# Crystals of space group P6_3/mmc that contain molybdenum: formation energy and volume per atom

For 14 crystals of space group P6_3/mmc that contain molybdenum, the formation energy and volume per atom given below were obtained from PBE calculations carried out in VASP. The mean atomic mass is not a result of the calculations but follows directly from the chemical formula.

| crystal | formation energy (eV/atom) | mean atomic mass (u) | volume per atom (Å³) |
|---|---|---|---|
| Hf9CrCoMo3 | −0.15 | 143.2 | 19.2 |
| Nd9FeMo4 | 0.26 | 124.1 | 26.2 |
| Hf9CrGaMo3 | −0.14 | 144.0 | 19.8 |
| AlMoN2 | −0.49 | 37.7 | 9.5 |
| Hf2Ta2Cr3Mo5 | −0.06 | 112.9 | 16.4 |
| ZrMo2N3 | −0.65 | 54.2 | 10.7 |
| Zr9CoMo4 | −0.13 | 90.3 | 20.1 |
| NiMoP2 | −0.60 | 54.1 | 13.6 |
| Zr3Hf6NiMo4 | −0.17 | 127.7 | 19.9 |
| ZrMoN2 | −0.91 | 53.8 | 11.1 |
| Ni3Mo2Sn | 0.04 | 81.1 | 13.8 |
| Ti2Mo2SiC3 | −0.44 | 44.0 | 11.7 |
| Zr3Mn6Mo4B | 0.17 | 71.3 | 15.6 |
| Sm9FeMo4 | 0.22 | 128.1 | 25.3 |

With 26.2 Å³, Nd9FeMo4 has the largest volume per atom of all entries, whereas the volume per atom of AlMoN2, 9.5 Å³, is the smallest. Mean atomic mass and volume per atom are positively correlated in this set: crystals whose mean atomic mass is higher mostly have a larger volume per atom. Compared with Nd9FeMo4, Hf9CrGaMo3 combines a higher mean atomic mass (144.0 u versus 124.1 u) with a smaller volume per atom (19.8 Å³ versus 26.2 Å³), contrary to the tendency stated above. A further deviation concerns Hf9CrCoMo3. Its mean atomic mass is higher than that of Zr9CoMo4 (143.2 u against 90.3 u), but its volume per atom is nevertheless smaller, at 19.2 Å³ compared with 20.1 Å³ for Zr9CoMo4. Separating the 3 crystals that contain nitrogen from the others gives mean volumes per atom of 10.4 Å³ and 18.3 Å³, respectively.

Calculations of this kind do not show whether all of these crystals can be made, and some of them exist only on paper.